Calculated values of band gaps for crystals that contain oxygen

Listed below are the band gaps of 16 crystals that contain oxygen, as calculated with WC in GPAW. Prior to these calculations, the structures were relaxed with PBEsol. No calculation is required for the mean atomic mass, which is determined by the formula.

| crystal | structure | band gap (eV) | mean atomic mass (u) |
|---|---|---|---|
| Ba2SrSO6 | Fm-3m | 3.66 | 49.0 |
| BaSrHfSnO6 | P4_2/mmc | 3.44 | 61.8 |
| BaZrO3 | Imma | 3.23 | 55.3 |
| Sr3LaTa3O12 | R3m | 3.23 | 59.8 |
| Hf3SnO8 | P-4m2 | 2.61 | 65.2 |
| AlInO3 | C2/m | 2.48 | 38.0 |
| Sr2ZrTiO6 | Fm-3m | 2.46 | 41.0 |
| HfSnO4 | Cmmm | 2.31 | 60.2 |
| WSnO5 | I4mm | 2.19 | 54.6 |
| SrSnO3 | Imma | 1.87 | 50.9 |
| KLiBi2O6 | R3 | 0.34 | 56.0 |
| Zr2ZnPbO6 | P4/mmm | 0.19 | 55.1 |
| Re2MoO9 | P4/mmm | 0.00 | 51.0 |
| Sr2NbSnO6 | I4/m | 0.00 | 48.3 |
| TiInO3 | R3c | 0.00 | 42.1 |
| HfWO4 | P4/mmm | 0.00 | 71.1 |

A similar mean atomic mass does not imply a similar band gap, as shown by WSnO5 (54.6 u, 2.19 eV) and Zr2ZnPbO6 (55.1 u, 0.19 eV). For the crystals considered here, mean atomic mass and band gap vary largely independently of each other.